For 10 crystals of space group P6_3mc that contain antimony, the formation energy, density and lattice parameter a have been calculated with PET-OMAD-S, using UPET 0.3.1. The results are collected in the table below. The column for mean atomic mass requires no calculation, since it is determined by the formula.

| crystal | mean atomic mass (u) | formation energy (eV/atom) | density (g/cm³) | a (Å) |
|---|---|---|---|---|
| AlGa2Sb3 | 89 | -0.118 | 5.13 | 4.317 |
| KGeSb | 78 | -0.268 | 4.14 | 4.126 |
| LiBeSb | 46 | -0.280 | 4.62 | 4.132 |
| KZnSb | 75 | -0.285 | 3.66 | 4.507 |
| KHgSb | 120 | -0.292 | 5.24 | 4.803 |
| LiCuSb | 64 | -0.294 | 6.10 | 4.307 |
| KSnSb | 93 | -0.345 | 4.35 | 4.395 |
| LiZnSb | 65 | -0.376 | 5.44 | 4.391 |
| K2NaSb | 56 | -0.382 | 2.44 | 5.925 |
| Na2LiSb | 44 | -0.450 | 2.81 | 5.191 |

A higher formation energy is, for the most part, accompanied by a smaller lattice parameter a. KHgSb and LiZnSb form an exception: the higher formation energy belongs to KHgSb (-0.292 eV/atom, compared with -0.376 eV/atom), whereas its lattice parameter a (4.803 Å) is larger than that of LiZnSb (4.391 Å). A further exception is found for AlGa2Sb3 and LiBeSb. The formation energy of AlGa2Sb3 is higher (-0.118 eV/atom against -0.280 eV/atom), yet its lattice parameter a is larger than that of LiBeSb (4.317 Å against 4.132 Å).